**Table of density of states near the Fermi level and net spin moment per atom for films with (111) faces that contain platinum**

This exercise uses calculated data for 10 films with (111) faces that contain platinum. The table gives density of states near the Fermi level and net spin moment per atom, obtained with r2SCAN in the unnamed code.

```
crystal          crystal structure                     film  DOS within 0.2 eV of the Fermi level (states/eV per atom)  net moment per atom (μB)
GdPt3(111)              Cu3Au type                   11.8 Å                                                      0.807                       1.8
MnPt3(111)              Cu3Au type                    6.8 Å                                                      0.822                       1.2
Fe2Co3Pt15(111)                  –  11 Å, Fe at the surface                                                      0.828                       0.9
LaGdPt6(111)                     –   9 Å, La at the surface                                                      0.828                       0.9
GdZrPt6(111)                     –   9 Å, Zr at the surface                                                      0.833                       0.9
GdScPt6(111)                     –   9 Å, Sc at the surface                                                      0.862                       0.9
CoPt3(111)                       –  11 Å, Co at the surface                                                      0.791                       0.8
Ti2Co3Pt15(111)                  –  11 Å, Ti at the surface                                                      0.973                       0.5
Zn2Co3Pt15(111)                  –  11 Å, Zn at the surface                                                      0.888                       0.5
VPt3(111)               Cu3Au type                    6.8 Å                                                      1.074                       0.4
```

Look at the column for the density of states near the Fermi level. Its largest entry, 1.074 states/eV per atom, is that of VPt3(111). Its smallest entry, 0.791 states/eV per atom, is that of CoPt3(111). The net spin moment per atom and the density of states near the Fermi level are roughly opposed here. A larger net spin moment per atom generally comes with a lower density of states near the Fermi level. An exception to the trend: Fe2Co3Pt15(111) has a larger net spin moment per atom than CoPt3(111) (0.9 μB against 0.8 μB), but a higher density of states near the Fermi level (0.828 states/eV per atom against 0.791 states/eV per atom).